The table lists volume per atom and formation energy for 9 crystals that contain tellurium, all calculated with SG4 in VASP 6.6.1.

\begin{tabular}{lrrr}
\hline
crystal & structure & volume per atom (Å³) & formation energy (eV/atom) \\
\hline
ZnTe & rock salt & 22.41 & -0.162 \\
Pt3SnTe8 & P-3m1 & 25.09 & -0.357 \\
BiSbTe3 & C2/m & 31.47 & -0.010 \\
Ga2TeS2 & I4\_1md & 24.91 & -0.527 \\
InCdBiTe & R3m & 36.12 & -0.087 \\
AlInTe2 & I4/mcm & 28.08 & -0.313 \\
In3CuSb2Te2 & P-4m2 & 32.02 & -0.087 \\
Bi5As3Te6 & Pm & 30.13 & -0.050 \\
ZnSnTe2 & P-3m1 & 26.23 & -0.224 \\
\hline
\end{tabular}

On the whole, formation energy and volume per atom rise together. Where the formation energy is higher, the volume per atom is mostly larger too. Compared with Pt3SnTe8, ZnTe has a higher formation energy, -0.162 eV/atom against -0.357 eV/atom, and nevertheless a smaller volume per atom, 22.41 Å³ against 25.09 Å³. The 3 crystals that contain bismuth have a mean formation energy of -0.049 eV/atom, against -0.278 eV/atom for the rest. The highest formation energy in the table belongs to BiSbTe3 (-0.010 eV/atom), the lowest formation energy to Ga2TeS2 (-0.527 eV/atom).